Computed values for crystals of space group P-42m: band gap and lattice parameter c

The following table gives calculated values for 9 crystals of space group P-42m: the band gap and lattice parameter c, obtained with WC in GPAW 26.7.0. Of the listed quantities, the mean atomic mass is the one that does not depend on the calculations, since the formula determines it.

```
crystal    band gap (eV)  c (Å)  mean atomic mass (u)
Al2GaInN4           1.84  4.567                    37
GaInB2N4            1.78  4.460                    33
Sc2GaInN4           1.57  4.756                    41
YAlGa2N4            1.40  4.619                    39
Ga2CdSe4            0.97  5.889                    81
In2CdSe4            0.85  5.900                    94
AlGaB2As4           0.61  5.412                    52
AlGaB2P4            0.58  5.206                    30
Y2GaInN4            0.44  4.911                    52
```

On the whole, the lattice parameter c and the mean atomic mass rise together: where the lattice parameter c is larger, the mean atomic mass is mostly higher too. Compare AlGaB2P4 with YAlGa2N4: the lattice parameter c is larger for AlGaB2P4 (5.206 Å) than for YAlGa2N4 (4.619 Å), while the mean atomic mass of AlGaB2P4 (30 u) is lower than that of YAlGa2N4 (39 u). This is an exception to the tendency. If we take only the 5 crystals that contain nitrogen, the mean lattice parameter c is 4.663 Å. The crystals outside this group give a mean of 5.602 Å.

Some of these crystals exist only on paper, and calculations like these do not show which of them can be made.